**The defect formation energy, outward shift of the neighbours and gap between filled and empty levels of point defects in crystals that contain nitrogen**

With r2SCAN in the unnamed plane-wave code, the defect formation energy, outward shift of the neighbours and gap between filled and empty levels were calculated for 10 point defects in crystals that contain nitrogen, and the table collects the results.

```
crystal,crystal structure,defect,defect formation energy (eV),mean outward shift of neighbours (Å),gap between filled and empty levels (eV)
Si5GeN8,R-3m,"N vacancy (next to 4 Si), cell of 27 atoms",5.7,0.03,0.0
Ge2SnN4,P2_1/m,"Ge vacancy (site 1 of 2), cell of 27 atoms",9.0,0.07,0.4
Ta3NbN4,Cmm2,"Nb-on-Ta antisite (site 1 of 2), cell of 32 atoms",0.0,0.01,0.0
AlGaB4N6,Cm,"N vacancy (site 4 of 6), cell of 35 atoms",4.8,0.18,0.3
ScGaN2,P-4m2,"Ga vacancy, cell of 31 atoms",7.1,0.36,0.5
Sc4In3N7,C2/m,"In-on-Sc antisite (site 1 of 2), cell of 28 atoms",4.5,0.04,2.0
Sc3Ga2InN6,Cm,"Ga vacancy (site 2 of 2), cell of 23 atoms",6.3,0.15,0.0
AlGa3In2N6,P3m1,"Al-on-In antisite (site 2 of 2), cell of 36 atoms",-3.6,-0.21,1.1
Si3Ge3N8,Imm2,"N vacancy (site 1 of 4), cell of 27 atoms",4.4,0.01,0.0
ScInN2,P4/mmm,"N vacancy (next to 2 In and 4 Sc), cell of 31 atoms",3.0,0.04,0.0
```

- As a tendency, crystals whose defect formation energy is higher also have a larger outward shift of the neighbours.
- An exception is the Ge vacancy in Ge2SnN4: its defect formation energy is higher than that of the N vacancy in AlGaB4N6 (9.0 eV against 4.8 eV), yet its outward shift of the neighbours is smaller (0.07 Å against 0.18 Å).
- Averaged over the 4 crystals that contain scandium, the outward shift of the neighbours is 0.15 Å, against 0.02 Å for the rest.